The table lists minimum optical phonon frequency and formation energy for 14 crystals that contain calcium, calculated with SevenNet-l3i5 in SevenNet.

```
crystal         structure  min. optical phonon at Γ (cm⁻¹)  formation energy (eV/atom)
CaY6Ag              P-6m2                           -54.85                        0.11
CaSiB12            P4/mmm                          -265.06                        0.02
SrCaCu2S4          P4/mmm                            62.74                       -1.03
CaRuO3           P6_3/mmc                          -233.66                       -1.67
CaSn2PbO6            P4mm                           -42.10                       -1.73
SrCaRu2O6            Imm2                            30.94                       -1.77
BaCaGaRuO6          F-43m                          -173.25                       -1.91
Ca2NbBiO6            Pmm2                          -123.89                       -2.30
CaHfCuO4             I4mm                           -56.95                       -2.42
BaCa3Nb2Al2O12       I4mm                          -167.86                       -2.85
CaHfAl2O6            Imm2                          -150.07                       -3.11
Ca3HfTiO7            I4mm                          -155.72                       -3.12
Ca2ZrTiO6            I4/m                          -146.65                       -3.15
BaCaZr2O6            P4mm                           -66.18                       -3.16
```

The highest minimum optical phonon frequency belongs to SrCaCu2S4 (62.74 cm⁻¹), the lowest to CaSiB12 (-265.06 cm⁻¹). Knowing the formation energy of a crystal here says little about its minimum optical phonon frequency. The table gives imaginary frequencies a minus sign. A structure with such a frequency is not stable in the form shown.